Calculations with PBE, run in GPAW, provide the maximum atomic spin moment and work function of the 12 single layers below. The calculations use crystal structures relaxed beforehand with another method, PBEsol.

\begin{tabular}{lrr}
\hline
crystal & max. spin moment of an atom (μB) & work function (eV) \\
\hline
Mn2P2Se5S & 3.9 & 4.7 \\
VCrBr6 & 2.8 & 5.5 \\
CrWSn2Te6 & 2.7 & 4.5 \\
CrWPb2Te6 & 2.5 & 4.7 \\
CoPd5I2 & 2.3 & 4.3 \\
MnFeTe2 & 2.0 & 4.3 \\
VSbTe4 & 1.2 & 4.9 \\
NbVTe4 & 1.1 & 5.0 \\
CoBi2Te4 & 0.8 & 4.1 \\
TiBr3 & 0.7 & 4.8 \\
TiPO3 & 0.6 & 4.5 \\
MgCuCl4 & 0.5 & 6.5 \\
\hline
\end{tabular}

No crystal here exceeds Mn2P2Se5S in maximum atomic spin moment (3.9 μB), and none falls below MgCuCl4 (0.5 μB). The work function and the maximum atomic spin moment show no clear relation in this table. A mean maximum atomic spin moment of 2.7 μB holds for the 3 crystals that contain chromium, against 1.5 μB for the rest.